Bismuth-doped crystals compared by substitution energy and change in volume per atom

For this exercise we calculated the substitution energy and change in volume per atom of 8 bismuth-doped crystals with r2SCAN, using the unnamed code, and collected the results in the table.

| crystal | crystal structure | defect | substitution energy (eV) | change in volume (%) |
|---|---|---|---|---|
| W2B | I4/mcm | Bi-doped, cell of 24 atoms | 5.54 | 2.5 |
| ZnS | R3m | Bi-doped, cell of 40 atoms | 3.96 | 2.4 |
| CdSnO3 | Pnma | Bi-doped, cell of 40 atoms | 3.13 | 2.1 |
| Mo3Te4 | R-3 | Bi-doped, cell of 28 atoms | 2.72 | 3.9 |
| Mg2SnSe3 | Immm | Bi-doped, cell of 30 atoms | 1.35 | 0.6 |
| Sn3PbTe4 | Cmmm | Bi-doped, cell of 32 atoms | 0.79 | 0.3 |
| K2GeSnSb2 | P3m1 | Bi-doped, cell of 48 atoms | 0.68 | 0.9 |
| La3SnO3 | C2/m | Bi-doped, cell of 28 atoms | -0.88 | 0.2 |

Compare the change in volume per atom with the substitution energy: where one is larger, the other is usually higher too. A counterexample is found in Bi-doped Mo3Te4 and Bi-doped ZnS: 3.9 % against 2.4 % in change in volume per atom, so Bi-doped Mo3Te4 has the larger change in volume per atom, but 2.72 eV against 3.96 eV in substitution energy, so its substitution energy is lower. No crystal in the table exceeds Bi-doped W2B in substitution energy (5.54 eV), and none falls below Bi-doped La3SnO3 (-0.88 eV). The defect energies are for neutral defects, with atoms exchanged with the pure elements.